### Table of volume per atom and formation energy, crystals of space group P3m1 that contain oxygen

This table covers 10 crystals of space group P3m1 that contain oxygen. The columns give volume per atom and formation energy, calculated with MACE-MPA-0 in MACE.

```
crystal     volume per atom (Å³)  formation energy (eV/atom)
Mg4SiGeO8                   11.1                       −2.67
SrZrCO                      19.0                       −1.49
K2NaNb3O9                   13.5                       −2.59
LaLu2AlO6                   12.8                       −3.30
Zn3HgO4                     13.7                       −1.22
MgZnGeO3                    13.6                       −1.69
ZrHfGeO6                    10.5                       −2.76
MgZn8CdO10                  12.8                       −1.63
BaSr2Ti3O9                  12.7                       −3.27
Mg3Zn4CdO8                  12.8                       −1.96
```

The formation energy is highest for Zn3HgO4 (−1.22 eV/atom) and lowest for LaLu2AlO6 (−3.30 eV/atom). Sorted by formation energy, the crystals show a mostly rising volume per atom. A crystal with a higher formation energy usually has a larger volume per atom. Mg4SiGeO8 and LaLu2AlO6 break the trend. The formation energy is higher for Mg4SiGeO8 (−2.67 eV/atom) than for LaLu2AlO6 (−3.30 eV/atom). The volume per atom is smaller for Mg4SiGeO8 (11.1 Å³) than for LaLu2AlO6 (12.8 Å³). A further exception follows. MgZn8CdO10 has a higher formation energy than K2NaNb3O9 (−1.63 eV/atom against −2.59 eV/atom). Its volume per atom is smaller (12.8 Å³ against 13.5 Å³). Whether all these crystals can be made is not shown by this kind of calculation. Some are known only on paper.